The values in the following table are the change in volume per atom and distance to the site's neighbours of 13 point defects in crystals that contain carbon. I obtained them from MACE-MPA-0+D3(BJ) calculations carried out in MACE 0.3.16.

```
crystal    crystal structure                                                             defect  change in volume (%)  mean distance to neighbours (Å)
TiSiC2                  P3m1                                                           11.1% Bi                 3.152                             2.23
SiC                      R3m  Bi-doped, +2% biaxial strain in the (111) plane, cell of 32 atoms                 1.598                             2.19
SnC                     P3m1                                                              20% N                 0.919                             2.20
Si5SnC6                 P3m1                                         Al-doped, cell of 36 atoms                 0.785                             2.00
MgCO3                   R-3c                                          H-doped, cell of 30 atoms                 0.723                             1.14
K2CO3                   C2/c                                                              25% B                 0.512                             1.38
Si7GeC8                 P3m1                                                            4.76% P                -0.144                             1.83
Al4C3                   R-3m                                         Fe-doped, cell of 49 atoms                -0.246                             1.87
TiC              zinc blende                                                            12.5% N                -0.736                             2.01
ZrSiC2                P6_3mc                                                           12.5% Sc                -0.788                             2.14
HfSiC2                   R3m                                         Ta-doped, cell of 28 atoms                -1.099                             2.02
CuSeCN                   R3m                                          P-doped, cell of 32 atoms                -1.790                             1.72
Cs4PdPtC4              P-3m1                                                             25% Ba                -6.593                             3.75
```

I find no clear connection between distance to the site's neighbours and change in volume per atom among these crystals. No crystal here exceeds the distance to the site's neighbours of Cs4PdPtC4 with 25% Ba, which is 3.75 Å, and none falls below that of H-doped MgCO3, which is 1.14 Å.